**Density, Young's modulus, transverse speed of sound and lattice parameter a for a set of crystals with the zinc-blende structure**

Listed below are 15 crystals with the zinc-blende structure. For each, the density, Young's modulus, transverse speed of sound and lattice parameter a were obtained by calculation with PET-MAD-S 1.6 in UPET 0.3.1.

```
crystal  density (g/cm³)  Young's modulus (GPa)  transverse speed of sound (km/s)  a (Å)
CuCl               4.298                  28.20                               1.5  5.348
CuTe               6.367                  40.98                               1.5  5.842
InBi               7.000                  42.86                               1.5  6.748
MgSe               3.248                  46.50                               2.3  5.955
InSb               5.616                  55.28                               2.0  6.541
ZnTe               5.619                  61.63                               2.1  6.110
AlSb               4.178                  67.55                               2.5  6.184
InP                4.706                  77.57                               2.5  5.904
ZnS                4.132                  88.45                               2.9  5.391
ZnO                5.731                 108.90                               2.6  4.552
BeSe               4.243                 134.97                               3.6  5.164
NbC                6.170                 180.83                               3.3  4.834
SnC                6.742                 210.52                               3.6  5.050
GaN                6.112                 276.59                               4.2  4.498
BP                 2.965                 357.34                               7.2  4.541
```

With respect to the Young's modulus, the extremes are BP at 357.34 GPa and CuCl at 28.20 GPa. A higher transverse speed of sound goes, as a rule, with a higher Young's modulus. The tendency does not hold for MgSe and InSb. With a transverse speed of sound of 2.3 km/s, MgSe exceeds InSb (2.0 km/s), but the Young's modulus of MgSe, 46.50 GPa, is lower than that of InSb, 55.28 GPa.